**Values of electron affinity and band gap for a set of films with (11-20) faces that contain oxygen**

Here are 8 films with (11-20) faces that contain oxygen with their electron affinity and band gap, calculated with HSE06 using the unnamed code. The crystal structures were relaxed with r2SCAN before these calculations.

| crystal | crystal structure | film | electron affinity (eV) | band gap (eV) |
|---|---|---|---|---|
| CaRu2O6(11-20) | P-31m | 10.4 Å | 5.0 | 0.523 |
| LiNbO2(11-20) | P6_3/mmc | 4.3 Å | 2.6 | 0.636 |
| ScInCu2O4(11-20) | P-3m1 | 4.9 Å | 3.2 | 1.635 |
| WO3(11-20) | P6/mmm | 12.4 Å | 6.2 | 1.860 |
| ScGaCu2O4(11-20) | P-3m1 | 7.7 Å | 2.6 | 2.315 |
| NaCoO2(11-20) | R-3m | 8.7 Å | 2.4 | 2.546 |
| LaYO3(11-20) | P-3m1 | 7.5 Å | 1.1 | 3.864 |
| LaAlO3(11-20) | R-3c | 10.7 Å | 2.0 | 5.195 |

Where the band gap is larger, the electron affinity tends to be smaller. WO3(11-20) doesn't follow this. Its band gap is larger than that of LiNbO2(11-20) (1.860 eV against 0.636 eV), yet its electron affinity, 6.2 eV, is larger than the 2.6 eV of LiNbO2(11-20). Of all the crystals here, WO3(11-20) has the largest electron affinity (6.2 eV) and LaYO3(11-20) the smallest (1.1 eV).